**Volume per atom, formation energy and maximum zone-centre phonon frequency without LO shift of crystals of four elements**

This entry collects the volume per atom, formation energy and maximum zone-centre phonon frequency without LO shift of 8 crystals of four elements. All values come from PET-OMAD-S+D3(BJ) calculations run in UPET 0.3.1.

```
crystal            volume per atom (Å³)  formation energy (eV/atom)  max. phonon at Γ, no LO shift (cm⁻¹)
Al2Ga3InN6 (Cm)                  11.499                     -0.8322                                 730.8
Y2Sc4AlN7 (I4mm)                 11.559                     -1.9201                                 790.2
Y2ScGaN4 (R-3m)                  11.949                     -1.5692                                 628.2
W2MoTeS5 (Cm)                    17.638                     -0.8697                                 439.5
AlGa2As2N (I-4m2)                17.901                     -0.1976                                 465.3
ScBi2SbS6 (R3m)                  22.479                     -0.8384                                 330.6
Zn2Cd2TeS3 (P3m1)                23.111                     -0.5613                                 334.6
Rb2LuAgI6 (Fm-3m)                38.540                     -1.3531                                 146.8
```

On the whole, the volume per atom runs against the maximum zone-centre phonon frequency without LO shift. Where the maximum zone-centre phonon frequency without LO shift is higher, the volume per atom is usually smaller. Compare Y2Sc4AlN7 with Al2Ga3InN6. The former has the higher maximum zone-centre phonon frequency without LO shift, 790.2 cm⁻¹ against 730.8 cm⁻¹, but its volume per atom is larger, 11.559 Å³ against 11.499 Å³. Averaged over the 4 crystals that contain nitrogen, the volume per atom is 13.227 Å³, against 25.442 Å³ for the rest.